**Table of band gap, mean nearest-neighbour distance and density for crystals of space group R-3m that contain rhenium**

The table lists the band gap, mean nearest-neighbour distance and density of 7 crystals of space group R-3m that contain rhenium, calculated with r2SCAN in the unnamed code.

| crystal | band gap (eV) | mean nearest-neighbour distance (Å) | density (g/cm³) |
|---|---|---|---|
| ReB2 | 0.00 | 1.91 | 12.962 |
| CaReF6 | 2.58 | 2.03 | 5.592 |
| SrReF6 | 2.64 | 2.04 | 5.952 |
| RePbF6 | 2.27 | 2.05 | 7.604 |
| BaReF6 | 2.61 | 2.06 | 6.090 |
| Re2W3 | 0.00 | 2.69 | 19.842 |
| Ta2Re3 | 0.00 | 2.73 | 19.219 |

No monotonic trend in the band gap appears down the group in CaReF6 2.58 eV, SrReF6 2.64 eV, BaReF6 2.61 eV. The band gap tends to fall as the density rises. Compare SrReF6 with CaReF6: the density is 5.952 g/cm³ and 5.592 g/cm³ respectively, so SrReF6 has the higher density, yet its band gap is larger (2.64 eV against 2.58 eV).